The table lists the substitution energy, maximum atomic spin moment and distance to the site's neighbours of 12 point defects in crystals that contain tin, calculated with r2SCAN in the unnamed code.

| crystal | crystal structure | defect | substitution energy (eV) | max. spin moment of an atom (μB) | mean distance to neighbours (Å) |
|---|---|---|---|---|---|
| Zn4SiSnO8 | F-43m | N-doped, cell of 56 atoms | 4.82 | 0.40 | 1.7795 |
| SnO2 | Pbcn | Ga-doped, cell of 24 atoms | 1.90 | 0.43 | 2.0029 |
| Si3SnO8 | Immm | Ag-doped, cell of 48 atoms | 10.15 | 0.42 | 2.0215 |
| SrSnB2O6 | R-3 | Bi-doped, cell of 40 atoms | 3.19 | 0.13 | 2.2216 |
| Sr4SnO6 | R-3c | Bi-doped, cell of 44 atoms | 3.19 | 0.15 | 2.2484 |
| Cu2ZnSnS4 | I-4 | Co-doped, cell of 32 atoms | 0.79 | 2.30 | 2.2858 |
| Mn3SnC | Pm-3m | Ge-doped, cell of 40 atoms | 1.98 | 3.59 | 2.3163 |
| ZnSnP2 | I-42d | W-doped, cell of 32 atoms | 1.69 | 1.05 | 2.3676 |
| SnS2 | Fd-3m | Ir-doped, cell of 24 atoms | 0.22 | 0.35 | 2.3763 |
| GeSnSeS3 | P1 | Cl-doped, cell of 36 atoms | 0.16 | 0.16 | 2.6401 |
| AuSn | NiAs type | Cr-doped, cell of 32 atoms | 0.60 | 3.78 | 2.8334 |
| Au5Sn | R32 | Mn-doped, cell of 24 atoms | −0.58 | 4.44 | 2.9219 |

The distance to the site's neighbours and the substitution energy tend to move in opposite directions: a larger distance to the site's neighbours usually goes with a lower substitution energy. An exception is Bi-doped Sr4SnO6, whose distance to the site's neighbours of 2.2484 Å is larger than that of Ga-doped SnO2 (2.0029 Å), while its substitution energy, 3.19 eV, is higher than that of Ga-doped SnO2, 1.90 eV. For the 5 crystals that contain oxygen, the mean substitution energy comes to 4.65 eV. The remaining crystals have a mean of 0.69 eV. Ag-doped Si3SnO8 has the highest substitution energy in the table, 10.15 eV, and Mn-doped Au5Sn has the lowest, −0.58 eV. With a distance to the site's neighbours of 2.0029 Å, Ga-doped SnO2 is very close to Ag-doped Si3SnO8 (2.0215 Å), but its substitution energy of 1.90 eV differs clearly from the 10.15 eV of Ag-doped Si3SnO8.

The defect energies are for neutral defects, with atoms exchanged with the pure elements.